This table holds outward shift of the neighbours and maximum gap near the Fermi level of 14 point defects in crystals that contain tellurium, all worked out by calculation in the unnamed plane-wave code with PBE+D3(BJ).

| crystal | crystal structure | defect | mean outward shift of neighbours (Å) | max. gap near the Fermi level (eV) |
|---|---|---|---|---|
| In4TeSe2S | P3m1 | Se-on-S antisite (site 1 of 2), cell of 48 atoms | 0.06 | 0.207 |
| Sb4Te3S3 | P1 | S-on-Sb antisite (next to 2 S and 4 Te), cell of 40 atoms | 0.04 | 0.370 |
| Mo4TeSe4S3 | Cm | Se-on-S antisite (site 3 of 3), cell of 24 atoms | 0.02 | 0.574 |
| Mo2TeSe3 | P3m1 | Se-on-Te antisite, −1.5% biaxial strain in the (0001) plane, cell of 24 atoms | -0.03 | 0.678 |
| Mo2Te2SeS | P3m1 | Se-on-Te antisite (site 2 of 2), cell of 24 atoms | -0.03 | 0.457 |
| Bi4Te3S3 | P2/m | S-on-Te antisite (3-fold site), cell of 30 atoms | -0.03 | 0.289 |
| In3TeSeS | Cm | S-on-Se antisite (site 2 of 2), cell of 36 atoms | -0.03 | 0.377 |
| BiSbTe2Se | P1 | Bi vacancy (next to 2 Se and 4 Te), cell of 29 atoms | -0.09 | 0.332 |
| BiSb3Te5Se | Cm | Sb-on-Te antisite (site 2 of 5), cell of 30 atoms | -0.10 | 0.205 |
| Ga3InTeSe3 | P3m1 | Ga-on-In antisite, −0.75% biaxial strain in the (0001) plane, cell of 32 atoms | -0.14 | 0.516 |
| BiSb3Te3Se3 | Pm | Te vacancy (next to 1 Bi and 2 Sb), cell of 39 atoms | -0.21 | 0.308 |
| As2Te3 | C2/m | As-on-Te antisite (site 3 of 3), cell of 30 atoms | -0.21 | 0.264 |
| In4TeSeS2 | P3m1 | Te vacancy, −1.5% biaxial strain in the (0001) plane, cell of 31 atoms | -0.34 | 0.530 |
| Al2TeSe | R3m | Al vacancy (next to 1 Al and 3 Te), cell of 51 atoms | -0.69 | 1.201 |

The smallest outward shift of the neighbours is that of the Al vacancy in Al2TeSe, -0.69 Å. The largest is that of the Se-on-S antisite in In4TeSe2S, 0.06 Å. In this set, the maximum gap near the Fermi level does not follow the outward shift of the neighbours in any clear way.